Density of states near the Fermi level, distance to the site's neighbours and change in volume per atom of point defects in crystals that contain tellurium

The table lists density of states near the Fermi level, distance to the site's neighbours and change in volume per atom for 12 point defects in crystals that contain tellurium. All values were calculated with r2SCAN in VASP.

```
crystal    crystal structure                      defect  DOS within 0.4 eV of the Fermi level (states/eV per atom)  mean distance to neighbours (Å)  change in volume (%)
Zr6FeTe2               P-62m  Br-doped, cell of 27 atoms                                                       0.79                             2.98                  -0.9
ScTe               NiAs type  Bi-doped, cell of 36 atoms                                                       0.76                             3.17                   1.8
Ti4TeS3                P-6m2                       25% W                                                       0.76                             2.45                  -1.4
Ti3Te2Se2                 Pm                    12.5% Br                                                       0.64                             2.74                   0.6
Y4TeSe2                 R-3m                       25% P                                                       0.59                             2.79                  -0.4
ReMoTe2S2               Imm2                       25% P                                                       0.51                             2.36                   0.0
PtTe               NiAs type  Sb-doped, cell of 32 atoms                                                       0.49                             2.99                   2.6
GeSb2Te4                R-3m  Sn-doped, cell of 28 atoms                                                       0.45                             3.05                   1.3
PtTe2              CdI2 type  Cl-doped, cell of 27 atoms                                                       0.38                             2.78                   0.4
TlCu2Te2              I4/mmm  Mn-doped, cell of 25 atoms                                                       0.36                             2.81                   1.7
AgSbTe2                 R-3m  Mg-doped, cell of 28 atoms                                                       0.18                             2.97                   0.8
CdSiTeC                  R3m  Al-doped, cell of 28 atoms                                                       0.17                             2.00                  -2.4
```

Knowing the distance to the site's neighbours of a crystal here says little about its density of states near the Fermi level. Compare Ti3Te2Se2 with 12.5% Br and Cl-doped PtTe2. Their distances to the site's neighbours are 2.74 Å and 2.78 Å, nearly equal. Their densities of states near the Fermi level are 0.64 states/eV per atom and 0.38 states/eV per atom, clearly apart. Br-doped Zr6FeTe2 has the highest density of states near the Fermi level in the table: 0.79 states/eV per atom. Al-doped CdSiTeC has the lowest: 0.17 states/eV per atom.